The table gives the lattice parameter b, bulk modulus and maximum zone-centre phonon frequency without LO shift of 6 crystals of space group P2/m that contain gold, all of which I computed at the PET-OMAD-S level using UPET.

```
crystal    b (Å)  bulk modulus (GPa)  max. phonon at Γ, no LO shift (cm⁻¹)
Ag3AuSn4  4.3328                70.4                                 190.0
In4Cu3Au  4.2297                80.4                                 243.5
Cu3AuSb4  4.2129                89.8                                 222.9
Au3PtSn4  4.2705                96.0                                 186.3
Cu3AuGe4  3.8888               105.7                                 275.2
Al2CuAu   2.9083               120.3                                 358.7
```

A larger lattice parameter b mostly goes along with a lower maximum zone-centre phonon frequency without LO shift in this set. An exception is found for Ag3AuSn4 and Au3PtSn4: the lattice parameter b of Ag3AuSn4 is larger (4.3328 Å against 4.2705 Å), yet its maximum zone-centre phonon frequency without LO shift is higher (190.0 cm⁻¹ against 186.3 cm⁻¹). The lattice parameter b ranges from 2.9083 Å for Al2CuAu to 4.3328 Å for Ag3AuSn4.